Computed effective electron mass and effective hole mass across crystals of two elements

For 12 crystals of two elements, the effective electron mass and effective hole mass were calculated with PBE using FLEUR, and the table gives the results. The mean atomic mass is not a calculated result but follows from the formula.

\begin{tabular}{lrrrr}
\hline
crystal & structure & electron mass (mₑ) & mean atomic mass (u) & hole mass (mₑ) \\
\hline
HgTe & P3\_221 & 0.529 & 164.09 & 0.68 \\
NbN & I4\_1md & 0.489 & 53.46 & 0.87 \\
SrF2 & Pnma & 0.484 & 41.87 & 2.31 \\
AsF3 & Fm-3m & 0.450 & 32.98 & 1.60 \\
BN & zinc blende & 0.387 & 12.41 & 0.55 \\
MgO & rock salt & 0.338 & 20.15 & 0.85 \\
AlAs & zinc blende & 0.325 & 50.95 & 0.23 \\
SnO2 & rutile & 0.165 & 50.24 & 1.44 \\
CuI & zinc blende & 0.150 & 95.22 & 0.41 \\
PbSe & rock salt & 0.132 & 143.09 & 0.13 \\
GeTe & rock salt & 0.048 & 100.11 & 0.03 \\
InP & wurtzite & 0.044 & 72.90 & 0.13 \\
\hline
\end{tabular}

Of all entries, HgTe reaches the largest effective electron mass (0.529 mₑ) and InP the smallest (0.044 mₑ). The effective hole mass and the effective electron mass mostly rise together across the table. Compare AsF3 with HgTe: the effective hole mass is 1.60 mₑ against 0.68 mₑ, while the effective electron mass is 0.450 mₑ against 0.529 mₑ, so AsF3 has the smaller effective electron mass despite the larger effective hole mass. SnO2 is a further exception. Its effective hole mass is larger than that of BN (1.44 mₑ against 0.55 mₑ), yet its effective electron mass is smaller than that of BN (0.165 mₑ against 0.387 mₑ).